### Computed elastic constant C12 and transverse speed of sound: crystals that contain aluminium

The elastic constant C12 and transverse speed of sound shown here for 10 crystals that contain aluminium are calculated values. VASP was used, with r2SCAN as the method.

```
crystal     structure  C12 (GPa)  transverse speed of sound (km/s)
AlRu2Mo       Heusler      219.7                              3.15
MgAl4PbO8       F-43m      156.0                              3.00
NbAlPb2O6       Fm-3m      137.1                              3.38
ZrAlC2         P4/mmm      130.1                              4.63
Al4GaAs3N2      I-4m2       56.5                              3.79
GaAl3As4        P-43m       54.9                              3.34
Al3SbP2          P3m1       44.8                              3.71
Al2GaSbP2        P3m1       41.1                              3.47
Al2GaSbAs2       P3m1       37.4                              3.01
BaAlGa          P-6m2       28.3                              2.57
```

The elastic constant C12 of AlRu2Mo, 219.7 GPa, is the highest value in the table. At the other end, 28.3 GPa is obtained for BaAlGa. When the transverse speed of sound and the elastic constant C12 are compared across the table, no consistent relation is found. MgAl4PbO8 and Al2GaSbAs2 are almost alike in transverse speed of sound (3.00 km/s, 3.01 km/s) but clearly apart in elastic constant C12 (156.0 GPa, 37.4 GPa).

It should be kept in mind that some of these crystals exist only on paper. Calculations of this kind do not establish whether they can be made.